Results for crystals of three elements: mean nearest-neighbour distance and density

The table lists mean nearest-neighbour distance and density for 9 crystals of three elements, calculated with PBE+U in VASP. Mean atomic mass is given for reference and is fixed by the formula of each crystal.

```
crystal                    mean atomic mass (u)  mean nearest-neighbour distance (Å)  density (g/cm³)
HfPbO3 (cubic perovskite)                 86.74                               2.2479            10.06
Ge2TeS (P4/mmm)                           76.23                               2.8846             5.27
SnPbO3 (cubic perovskite)                 74.78                               2.2340             8.84
ZnCdO2 (P-4m2)                            52.45                               2.0435             6.15
BaTiO3 (Pm)                               46.64                               2.1383             5.80
K6ZnS4 (P6_3mc)                           38.93                               2.8272             2.20
SnSiO4 (Pmn2_1)                           35.13                               1.8746             5.70
ZrSiO4 (P2)                               30.55                               1.7219             2.92
CaTiO3 (P4mm)                             27.19                               2.0201             3.71
```

A higher mean atomic mass mostly goes with a larger mean nearest-neighbour distance in this table. The tendency does not hold for SnPbO3 compared with K6ZnS4. With mean atomic mass values of 74.78 u and 38.93 u, their mean nearest-neighbour distances are 2.2340 Å and 2.8272 Å, so the mean nearest-neighbour distance of SnPbO3 is smaller. Ge2TeS and SnPbO3 have nearly the same mean atomic mass (76.23 u and 74.78 u) but clearly different mean nearest-neighbour distances (2.8846 Å and 2.2340 Å).